# The Fermi velocities of crystals that contain nitrogen

We calculated the Fermi velocities of 9 crystals that contain nitrogen with r2SCAN, using GPAW, and collect the results here. The structures used here come from an earlier relaxation with PBEsol. Note that the mean atomic mass comes from the formula alone, not from the calculations.

| crystal | structure | mean atomic mass (u) | mean Fermi velocity (×10⁵ m/s) |
|---|---|---|---|
| HfTiCN | P4/mmm | 63.09 | 6.86 |
| AlMoN2 | P-3m1 | 37.74 | 6.75 |
| B2SbN | P3m1 | 39.35 | 4.48 |
| NbN | zinc blende | 53.46 | 3.95 |
| CrWCN | P3m1 | 65.46 | 3.53 |
| HfWN2 | P-6m2 | 97.59 | 2.71 |
| ZrMoN2 | P-6m2 | 53.80 | 2.67 |
| Co2NF | P-4m2 | 37.72 | 2.41 |
| Co2BrN | P-4m2 | 52.94 | 1.56 |

We see no clear trend linking the mean atomic mass to the Fermi velocity in this set. The Fermi velocity spans from 1.56 ×10⁵ m/s for Co2BrN to 6.86 ×10⁵ m/s for HfTiCN.